### Calculated net spin moment per atom, surface energy and band gap of films with (010) faces that contain oxygen

This brief covers 9 films with (010) faces that contain oxygen. Their net spin moment per atom, surface energy and band gap, as listed in the table, were calculated with PBE in the unnamed code.

<table>
<tr><th>crystal</th><th>crystal structure</th><th>film</th><th>net moment per atom (μB)</th><th>surface energy (J/m²)</th><th>band gap (eV)</th></tr>
<tr><td>Li2VO3(010)</td><td>Cc</td><td>12.7 Å</td><td>0.17</td><td>0.81</td><td>0.00</td></tr>
<tr><td>Na2CoSnO4(010)</td><td>C2/m</td><td>4.7 Å</td><td>0.46</td><td>0.93</td><td>0.00</td></tr>
<tr><td>NaLaNi2O4(010)</td><td>Amm2</td><td>3.6 Å</td><td>0.05</td><td>0.54</td><td>0.00</td></tr>
<tr><td>TiV3O8(010)</td><td>Immm</td><td>9.7 Å</td><td>0.25</td><td>0.35</td><td>0.00</td></tr>
<tr><td>Li2CrO3(010)</td><td>Cc</td><td>12.7 Å</td><td>0.33</td><td>0.75</td><td>0.00</td></tr>
<tr><td>TiRuO4(010)</td><td>Cmmm</td><td>13.3 Å</td><td>0.22</td><td>0.49</td><td>0.00</td></tr>
<tr><td>TiVO4(010)</td><td>Pmn2_1</td><td>7.4 Å</td><td>0.16</td><td>0.42</td><td>0.00</td></tr>
<tr><td>LiLa2RuO6(010)</td><td>P2_1/c</td><td>8.7 Å</td><td>0.30</td><td>1.03</td><td>0.47</td></tr>
<tr><td>La2NiSnO6(010)</td><td>P2_1/c</td><td>11.6 Å</td><td>0.20</td><td>0.98</td><td>0.84</td></tr>
</table>

Crystals with a higher surface energy tend to have a larger band gap as well. The tendency does not hold for LiLa2RuO6(010) and La2NiSnO6(010). Although LiLa2RuO6(010) has a higher surface energy (1.03 J/m², against 0.98 J/m² for La2NiSnO6(010)), its band gap of 0.47 eV is smaller than the 0.84 eV of La2NiSnO6(010). The surface energy ranges from 0.35 J/m² for TiV3O8(010) to 1.03 J/m² for LiLa2RuO6(010). A mean surface energy of 0.42 J/m² is found for the 3 entries that contain titanium, as against 0.84 J/m² for the others.